We calculated the band gap and density of 10 crystals of space group Pm-3m that contain selenium. The method was PBE, and the runs were done in CP2K.

```
crystal	band gap (eV)	density (g/cm³)
Ca4SeS3	2.500	2.858
Sr4TeSe3	2.400	4.455
Ca4Se3S	2.340	3.432
Sr4Te3Se	2.053	4.643
Ca4Te3Se	1.740	4.134
Se	0.000	5.751
Ba3SiSe	0.000	3.673
Sn4Te3Se	0.000	6.048
Sn4TeSe3	0.000	5.915
Ge4Te3Se	0.000	5.937
```

Look at the 3 crystals that contain calcium. On average their band gap is 2.193 eV. For the rest it is 0.636 eV. The band gap and the density tend to go opposite ways. A larger band gap usually comes with a lower density. There can be exceptions. Sr4Te3Se and Ba3SiSe break the pattern. The band gap of Sr4Te3Se is larger: 2.053 eV against 0.000 eV. But its density is higher: 4.643 g/cm³ against 3.673 g/cm³.